**Calculated Debye temperature and elastic constant C33 of crystals of two elements**

Here are the Debye temperature and elastic constant C33 I calculated for 18 crystals of two elements, using LDA as implemented in Quantum ESPRESSO. The mean atomic mass follows from the formula of each crystal and is not one of the calculated results.

| crystal | elastic Debye temperature (K) | C33 (GPa) | mean atomic mass (u) |
|---|---|---|---|
| BeH2 (rutile) | 1482 | 266 | 4 |
| SiO2 (rutile) | 1190 | 746 | 20 |
| ZrH2 (I4/mmm) | 402 | 161 | 31 |
| ZrB2 (P6/mmm) | 958 | 471 | 38 |
| ZnO (P4_2/mnm) | 363 | 252 | 41 |
| GaN (wurtzite) | 631 | 404 | 42 |
| SiGe (P3m1) | 457 | 181 | 50 |
| NbN (I4_1md) | 831 | 680 | 53 |
| WO3 (P6/mmm) | 577 | 633 | 58 |
| HfH2 (I4/mmm) | 294 | 188 | 60 |
| NbP (I4_1md) | 550 | 293 | 62 |
| CdS (wurtzite) | 221 | 103 | 72 |
| InP (wurtzite) | 298 | 139 | 73 |
| NbAs (I4_1md) | 439 | 253 | 84 |
| TaP (I4_1md) | 440 | 312 | 106 |
| Cd3Pd2 (P-3m1) | 210 | 224 | 110 |
| YAu2 (I4/mmm) | 228 | 244 | 161 |
| HgTe (wurtzite) | 138 | 80 | 164 |

The elastic constant C33 follows the Debye temperature fairly well, in the sense that crystals whose Debye temperature is higher mostly have a higher elastic constant C33 too. BeH2 and WO3 go against the trend. With a Debye temperature of 1482 K, BeH2 lies above WO3 at 577 K, while its elastic constant C33 is lower, at 266 GPa against 633 GPa. Take NbN 680 GPa, NbP 293 GPa, NbAs 253 GPa, where one element moves down its group and the rest stay the same. The elastic constant C33 goes down at every step.